The volume per atom, density and maximum zone-centre phonon frequency without LO shift shown here for 16 crystals of four elements were not measured but calculated, with PET-OMat-S as implemented in UPET. The mean atomic mass given in the table was not a result of the calculations but followed directly from the chemical formula.

```
crystal       structure  mean atomic mass (u)  volume per atom (Å³)  density (g/cm³)  max. phonon at Γ, no LO shift (cm⁻¹)
Hf2TiRuN4          Pmmm                    70                  10.8           10.793                                 622.9
Zr2TaMoC4          C2/m                    63                  11.8            8.927                                 686.5
Co2Pd2PtSi5        P4mm                    67                  12.9            8.567                                 373.8
Co3NiSb3As5          Pm                    81                  17.8            7.591                                 293.7
Ti4PdPt3Si8          Pm                    69                  15.8            7.271                                 442.0
TiNi2WSi4          P2/m                    58                  13.4            7.167                                 422.7
ZnAu2SiSe4          I-4                   100                  24.6            6.771                                 361.0
MnCoTe2S2            Pm                    72                  17.8            6.738                                 338.1
Ge2Sb2Te3Se2         Cm                   103                  30.8            5.571                                 165.9
TiVSnC             P3m1                    57                  17.4            5.484                                 668.0
Y3Sc3AlN7           R3m                    38                  12.4            5.021                                 615.1
Zr3TiAl3Si           Pm                    54                  18.2            4.920                                 331.4
VCoRuSi6           P3m1                    42                  14.4            4.875                                 388.9
YSc3AlN5             Cm                    32                  11.7            4.567                                 649.0
Y2CuSnS6          P-6m2                    55                  23.9            3.831                                 391.3
Ca6SiBiN2         Fm-3m                    51                  23.0            3.658                                 391.7
```

On the whole, the maximum zone-centre phonon frequency without LO shift decreased as the volume per atom increased, so that crystals with a larger volume per atom mostly had a lower maximum zone-centre phonon frequency without LO shift. A comparison of TiVSnC and Co2Pd2PtSi5 gave a contrary result: TiVSnC had a larger volume per atom (17.4 Å³, against 12.9 Å³ for Co2Pd2PtSi5), but its maximum zone-centre phonon frequency without LO shift was higher (668.0 cm⁻¹, against 373.8 cm⁻¹). The 4 crystals that contain nitrogen had a mean maximum zone-centre phonon frequency without LO shift of 569.7 cm⁻¹, against 405.3 cm⁻¹ for the others.